Using GPAW with local orbitals at the PBE level, we obtain the electron affinity and ionisation energy of 14 films that contain sulfur, listed in the table. The structures come from a prior relaxation with PBEsol.

| crystal | crystal structure | film | electron affinity (eV) | ionisation energy (eV) |
|---|---|---|---|---|
| Si5S2O8(001) | – | 9 Å, S at the surface | 3.58 | 6.75 |
| TiS2(110) | I-42d | 5.7 Å | 5.37 | 6.35 |
| ZnBeS2(11-20) | R3m | 9.0 Å | 3.22 | 6.21 |
| ZrTiS4(010) | P2_1/m | 5.5 Å | 5.60 | 6.12 |
| HgS(11-20) | wurtzite | 4.2 Å | 3.91 | 5.56 |
| GaCuSeS(010) | Cc | 3.8 Å | 3.26 | 5.42 |
| Na2YBiS4(11-20) | – | 8 Å, Y at the surface | 2.35 | 5.08 |
| VBS4(100) | I-4 | 10.1 Å | 4.91 | 5.02 |
| CuInS2(110) | I-42d | 5.8 Å | 4.04 | 5.00 |
| Na2Zn2S3(010) | P2_1/c | 7.1 Å | 2.42 | 4.85 |
| NaBiS2(11-20) | – | 8 Å, Bi at the surface | 2.97 | 4.78 |
| MnS2(001) | Pa-3 | 5.4 Å | 4.66 | 4.67 |
| NaBiSeS(11-20) | R3m | 6.1 Å | 3.90 | 4.63 |
| Al2CS(11-20) | R3m | 6.8 Å | 3.92 | 4.06 |

The electron affinity does not follow the ionisation energy in any clear way across these crystals. Grouping the 4 crystals that contain sodium gives a mean ionisation energy of 4.83 eV. Outside this group the mean is 5.52 eV. The largest value of the ionisation energy belongs to Si5S2O8(001) (6.75 eV) and the smallest to Al2CS(11-20) (4.06 eV). Na2YBiS4(11-20) and VBS4(100) have nearly the same ionisation energy (5.08 eV and 5.02 eV), but clearly different values of the electron affinity (2.35 eV and 4.91 eV).